## Debye temperature and elastic constant C13 for a set of crystals of space group I-4m2 that contain tellurium

For 7 crystals of space group I-4m2 that contain tellurium, the Debye temperature and elastic constant C13 were calculated with PBE, using GPAW, and are given in the following table.

| crystal | elastic Debye temperature (K) | C13 (GPa) |
|---|---|---|
| MgHg2Te3 | 144.8 | 28.8 |
| Cd2HgTe3 | 148.3 | 29.8 |
| MgCd2Te3 | 167.1 | 29.7 |
| Mg2HgTe2Se | 173.6 | 31.4 |
| ZnCd2Te3 | 175.5 | 31.6 |
| Zn2HgTe2Se | 189.1 | 35.8 |
| Be2HgTe2Se | 238.7 | 39.7 |

The highest elastic constant C13 in the table belongs to Be2HgTe2Se, with 39.7 GPa, and the lowest to MgHg2Te3, with 28.8 GPa. A higher Debye temperature goes, as a rule, with a higher elastic constant C13. Of MgCd2Te3 and Cd2HgTe3, it is MgCd2Te3 that has the higher Debye temperature (167.1 K, against 148.3 K for Cd2HgTe3). Its elastic constant C13, however, is lower: 29.7 GPa against 29.8 GPa. A mean elastic constant C13 of 35.6 GPa is found for the 3 crystals that contain selenium, and one of 30.0 GPa for the rest.